**Computed density of states near the Fermi level and mean nearest-neighbour distance of selected crystals that contain silicon**

For 9 crystals that contain silicon, density of states near the Fermi level and mean nearest-neighbour distance were computed at the LDA level using CP2K 2026.2 and are summarized in the table.

```
crystal     structure  DOS within 0.2 eV of the Fermi level (states/eV per atom)  mean nearest-neighbour distance (Å)
Zr2SiGe        Pmn2_1                                                      0.237                                2.613
Cd2Si2P3I3         Cm                                                      0.239                                2.563
Si3Sn5             P1                                                      0.198                                2.525
LaFe2Si2       I4/mmm                                                      0.628                                2.423
SiGe             Iba2                                                      0.164                                2.358
Ni3Si5As         P3m1                                                      0.232                                2.303
Si2Ge2SnC        P3m1                                                      0.262                                2.204
Si5GeC4          Imm2                                                      0.078                                1.925
Si2C           I4/mmm                                                      0.492                                1.728
```

No clear relation between density of states near the Fermi level and mean nearest-neighbour distance is apparent in this set. The largest mean nearest-neighbour distance is found for Zr2SiGe, the smallest mean nearest-neighbour distance for Si2C.